### Films with (111) faces that contain silicon and their calculated ionisation energy, electron affinity and minimum direct gap

For 6 films with (111) faces that contain silicon, the following table gives the ionisation energy, electron affinity and minimum direct gap as calculated with PBE in CP2K. Before these calculations, the crystal structures are relaxed with PBEsol.

\begin{tabular}{lrrrrr}
\hline
crystal & crystal structure & film & ionisation energy (eV) & electron affinity (eV) & minimum direct gap (eV) \\
\hline
Si4F(111) & – & 13 Å, H-capped, F at the surface & 6.607 & 5.7 & 1.48 \\
Si4Cl(111) & – & 13 Å, H-capped, Cl at the surface & 5.722 & 4.8 & 1.58 \\
Si4Br(111) & – & 13 Å, H-capped, Br at the surface & 5.272 & 4.4 & 1.54 \\
Si(111) & diamond & 12.5 Å, H-capped & 4.754 & 3.7 & 1.73 \\
Si4H(111) & – & 13 Å, H-capped, H at the surface & 4.749 & 3.7 & 1.74 \\
Mg2Si(111) & antifluorite & 18.3 Å & 3.228 & 2.6 & 1.46 \\
\hline
\end{tabular}

In most cases, a crystal with a larger electron affinity also has a higher ionisation energy. Si4F(111) has the highest ionisation energy in the table, 6.607 eV, and Mg2Si(111) has the lowest, 3.228 eV.